For 10 crystals of space group P-3m1 that contain selenium, the band gaps were obtained from r2SCAN+rVV10 calculations in VASP 6.6.1 and are collected in the following table. The structures used here were obtained from a preceding relaxation with r2SCAN+D3(BJ). The mean atomic mass was obtained from the formula and not from the calculations.

\begin{tabular}{lrr}
\hline
crystal & mean atomic mass (u) & band gap (eV) \\
\hline
In2SeS & 85 & 1.03 \\
ZnHgSe2 & 106 & 0.67 \\
Mo2Se3S & 77 & 0.65 \\
Pt2SeS3 & 94 & 0.49 \\
Mo2TeSe3 & 93 & 0.27 \\
PtSeS & 102 & 0.24 \\
ReSeS & 99 & 0.00 \\
TaWSe4 & 113 & 0.00 \\
Pt2TeSe3 & 126 & 0.00 \\
PtTeSe & 134 & 0.00 \\
\hline
\end{tabular}

Crystals with a higher mean atomic mass tend to have a smaller band gap. This tendency does not hold for ZnHgSe2 and Mo2TeSe3. Although ZnHgSe2 has the higher mean atomic mass of the two (106 u against 93 u), its band gap, 0.67 eV, is larger than that of Mo2TeSe3, 0.27 eV. The mean band gap amounts to 0.09 eV for the 3 crystals that contain tellurium and to 0.44 eV for the others.